We calculated the defect formation energy, density of states near the Fermi level and maximum shift of a host atom of 9 phosphorus interstitials with PBEsol in VASP 6.6.1. The table gives the values.

| crystal | crystal structure | defect | defect formation energy (eV) | DOS within 0.4 eV of the Fermi level (states/eV per atom) | max. shift of a host atom (Å) |
|---|---|---|---|---|---|
| GaBAsP | R3m | P interstitial, cell of 29 atoms | 1.138 | 0.15 | 0.8 |
| CaCuP | P6_3/mmc | P interstitial, cell of 25 atoms | 1.552 | 0.27 | 1.1 |
| Al3SbPN | Cm | P interstitial, cell of 37 atoms | 1.581 | 0.15 | 1.1 |
| In2SbP | R3m | P interstitial, cell of 29 atoms | 1.830 | 0.14 | 1.6 |
| Y2PCl3 | P4/mmm | P interstitial, cell of 25 atoms | 2.102 | 0.32 | 0.2 |
| NiP3 | Im-3 | P interstitial, cell of 33 atoms | 2.292 | 0.44 | 0.1 |
| MoP | NiAs type | P interstitial, +1% biaxial strain in the (0001) plane, cell of 37 atoms | 3.369 | 0.41 | 0.9 |
| TaNbMoP3 | P3m1 | P interstitial, +1% biaxial strain in the (0001) plane, cell of 25 atoms | 3.830 | 0.44 | 0.3 |
| WP | WC type | P interstitial, cell of 37 atoms | 5.365 | 0.41 | 0.3 |

The density of states near the Fermi level and the defect formation energy mostly rose together: crystals with a higher density of states near the Fermi level generally showed a higher defect formation energy. Against this tendency, the P interstitial in CaCuP had a higher density of states near the Fermi level than the P interstitial in In2SbP (0.27 states/eV per atom against 0.14 states/eV per atom) but a defect formation energy that was lower (1.552 eV against 1.830 eV). In this set, the defect formation energy was highest for the P interstitial in WP, with 5.365 eV, and lowest for the P interstitial in GaBAsP, with 1.138 eV. Defects carried no charge in these calculations. Their energies were referenced to the pure elements, which served as the source and sink of the exchanged atoms.